## Crystals of space group P2/m compared by density of states near the Fermi level, formation energy and mean nearest-neighbour distance

The table lists the density of states near the Fermi level, formation energy and mean nearest-neighbour distance of 11 crystals of space group P2/m, calculated with PBEsol in VASP. The calculations do not produce the mean atomic mass. It follows from the formula.

| crystal | DOS within 0.2 eV of the Fermi level (states/eV per atom) | formation energy (eV/atom) | mean nearest-neighbour distance (Å) | mean atomic mass (u) |
|---|---|---|---|---|
| Li2CoGeO4 | 0.313 | -1.68 | 1.97 | 26 |
| ZrW2MoN4 | 0.408 | -0.76 | 2.17 | 76 |
| BaCaGa2Bi2 | 0.359 | -0.54 | 2.88 | 122 |
| BaCaSi4 | 0.230 | -0.39 | 2.62 | 48 |
| Co5Si3Ge2 | 0.587 | -0.36 | 2.38 | 52 |
| NiCuSe2S2 | 0.542 | -0.21 | 2.28 | 57 |
| CuAu3Sn4 | 0.330 | -0.18 | 2.72 | 141 |
| Cr3RuAs4 | 0.623 | -0.14 | 2.49 | 70 |
| NiCu | 0.961 | 0.02 | 2.46 | 61 |
| HfVMo2 | 1.112 | 0.04 | 2.66 | 105 |
| NbRe3 | 0.893 | 0.04 | 2.66 | 163 |

In most cases, a crystal with a larger mean nearest-neighbour distance also shows a higher mean atomic mass. BaCaSi4 runs against this tendency: its mean nearest-neighbour distance is larger than that of ZrW2MoN4 (2.62 Å against 2.17 Å), yet its mean atomic mass is lower (48 u against 76 u). The mean nearest-neighbour distance ranges from 1.97 Å for Li2CoGeO4 to 2.88 Å for BaCaGa2Bi2.